## Crystals with the rock-salt structure: calculated lattice parameter a and longitudinal speed of sound

We report the lattice parameter a and longitudinal speed of sound of 12 crystals with the rock-salt structure. Every value results from a calculation with rev-vdW-DF2 in VASP.

| crystal | a (Å) | longitudinal speed of sound (km/s) |
|---|---|---|
| TiN | 4.230 | 10.0 |
| MgO | 4.222 | 9.6 |
| MgS | 5.198 | 7.5 |
| ZnO | 4.307 | 6.2 |
| HfN | 4.515 | 6.0 |
| InN | 4.683 | 6.0 |
| GeSe | 5.639 | 4.6 |
| SnS | 5.811 | 4.4 |
| SnSe | 6.026 | 3.9 |
| CdSe | 5.703 | 3.9 |
| CuTe | 5.466 | 3.7 |
| PbS | 5.964 | 3.6 |

The longitudinal speed of sound and the lattice parameter a run in opposite directions: where the longitudinal speed of sound is higher, the lattice parameter a is usually smaller. SnS and CuTe illustrate a departure: the longitudinal speed of sound is 4.4 km/s for SnS and 3.7 km/s for CuTe, but the lattice parameter a of SnS (5.811 Å) is larger than that of CuTe (5.466 Å). Averaged over the 3 crystals that contain nitrogen, the lattice parameter a is 4.476 Å. The other crystals give a mean of 5.371 Å. With 6.026 Å, SnSe reaches the largest lattice parameter a of the set. MgO marks the other end with 4.222 Å.